## Table of band gap and effective electron mass for crystals of space group Cmmm

This table collects the band gap and effective electron mass of 6 crystals of space group Cmmm. The values come from r2SCAN calculations carried out in the unnamed plane-wave code. The crystal structures were relaxed beforehand with PBEsol. The mean atomic mass follows directly from each formula and is not a calculated quantity.

```
crystal,band gap (eV),electron mass (mₑ),mean atomic mass (u)
MnNiF4,1.7,2.5,32
NbGaO4,2.1,0.7,38
Ba2CaZr3O9,3.8,0.5,49
Ba2CaSn3O9,1.9,0.2,54
TaSbO4,1.1,0.4,61
Ba2CaHf3O9,4.2,0.5,66
```

Of all entries, MnNiF4 has the largest effective electron mass, at 2.5 mₑ. Ba2CaSn3O9 has the smallest, at 0.2 mₑ. The effective electron mass and the mean atomic mass broadly move in opposite directions across the table. Ba2CaHf3O9 and Ba2CaSn3O9 depart from this. Ba2CaHf3O9 has the larger effective electron mass (0.5 mₑ against 0.2 mₑ), yet its mean atomic mass is higher (66 u against 54 u). Crystals that contain calcium, 3 in number, show a mean effective electron mass of 0.4 mₑ, while the others show 1.2 mₑ.